**Single layers: minimum direct gap, effective hole mass, mean nearest-neighbour distance and effective electron mass**

I ran PBEsol calculations in VASP 6.6.1 for 8 single layers. The table gives the resulting minimum direct gap, effective hole mass, mean nearest-neighbour distance and effective electron mass for each of them.

| crystal | minimum direct gap (eV) | hole mass (mₑ) | mean nearest-neighbour distance (Å) | electron mass (mₑ) |
|---|---|---|---|---|
| GaBCO | 1.34 | 0.391 | 1.7535 | 0.476 |
| W3MoO8 | 1.86 | 0.751 | 2.0323 | 0.399 |
| Ta2BiPS4O4 | 2.42 | 2.591 | 2.0553 | 0.633 |
| AlCl3 | 5.58 | 2.063 | 2.3220 | 1.251 |
| W3MoS8 | 1.85 | 0.445 | 2.3967 | 0.390 |
| W3MoTe2Se6 | 1.40 | 0.519 | 2.5520 | 0.573 |
| In2Sb2Te2SeS3 | 1.26 | 0.505 | 2.6191 | 0.554 |
| SnIBr | 2.58 | 1.067 | 3.0403 | 0.277 |

No crystal in the table has a minimum direct gap above that of AlCl3 (5.58 eV) or below that of In2Sb2Te2SeS3 (1.26 eV). I see a tendency for effective hole mass and minimum direct gap to go up together, with some exceptions. Not every pair fits. The minimum direct gap of Ta2BiPS4O4 is smaller than that of AlCl3 (2.42 eV against 5.58 eV), although the effective hole mass of Ta2BiPS4O4 is larger (2.591 mₑ against 2.063 mₑ).